## Calculated lattice parameter a, formation energy and density of crystals with the zinc-blende structure

The entries in the table are the lattice parameter a, formation energy and density of 11 crystals with the zinc-blende structure, computed with r2SCAN in GPAW. The column with the mean atomic mass is taken from the formula of each crystal rather than computed.

| crystal | a (Å) | formation energy (eV/atom) | density (g/cm³) | mean atomic mass (u) |
|---|---|---|---|---|
| BiTe | 7.1749 | 0.246 | 6.1 | 168.3 |
| GeTe | 6.6945 | 0.280 | 4.4 | 100.1 |
| CdTe | 6.5392 | −0.565 | 5.7 | 120.0 |
| CdSe | 6.1258 | −0.756 | 5.5 | 95.7 |
| GeS | 6.0367 | 0.142 | 3.2 | 52.3 |
| PdSb | 5.9561 | −0.042 | 7.2 | 114.1 |
| MgSe | 5.9480 | −1.469 | 3.3 | 51.6 |
| CdS | 5.8717 | −0.820 | 4.7 | 72.2 |
| RuSi | 5.2846 | 0.246 | 5.8 | 64.6 |
| HfC | 5.0335 | −0.496 | 9.9 | 95.3 |
| CuF | 4.8015 | −0.915 | 5.0 | 41.3 |

The largest lattice parameter a in the table belongs to BiTe (7.1749 Å), the smallest to CuF (4.8015 Å). As a rule, though not always, a crystal with a larger lattice parameter a also has a higher mean atomic mass.

The trend does not hold for GeS and HfC. With 6.0367 Å, GeS has the larger lattice parameter a (against 5.0335 Å for HfC), but its mean atomic mass is lower: 52.3 u against 95.3 u. With 5.9561 Å and 5.9480 Å, PdSb and MgSe are close in lattice parameter a, yet their mean atomic mass is 114.1 u and 51.6 u respectively.